## Lattice parameter a and formation energy across a set of crystals of space group P4_2

We take 8 crystals of space group P4_2 and compare their lattice parameter a and formation energy, calculated with PBE using VASP. The mean atomic mass column comes from the formula alone, not from the calculations.

```
crystal	a (Å)	formation energy (eV/atom)	mean atomic mass (u)
Pt2NCl	7.511	0.38	109.9
Pd2IN	7.473	0.44	88.4
TbMn2Ir2B4	7.302	-0.54	77.4
Pd2BrN	7.307	0.38	76.7
LaMn2Os2B4	7.419	-0.41	74.7
Pd2NCl	7.235	0.33	65.6
Cu2NCl	7.112	0.36	44.1
Ni2NCl	6.913	0.10	41.7
```

Sort by mean atomic mass and the lattice parameter a mostly climbs along, though a few crystals step out of line. Compare TbMn2Ir2B4 and LaMn2Os2B4. The mean atomic mass of TbMn2Ir2B4 is higher (77.4 u against 74.7 u), but its lattice parameter a is smaller (7.302 Å against 7.419 Å).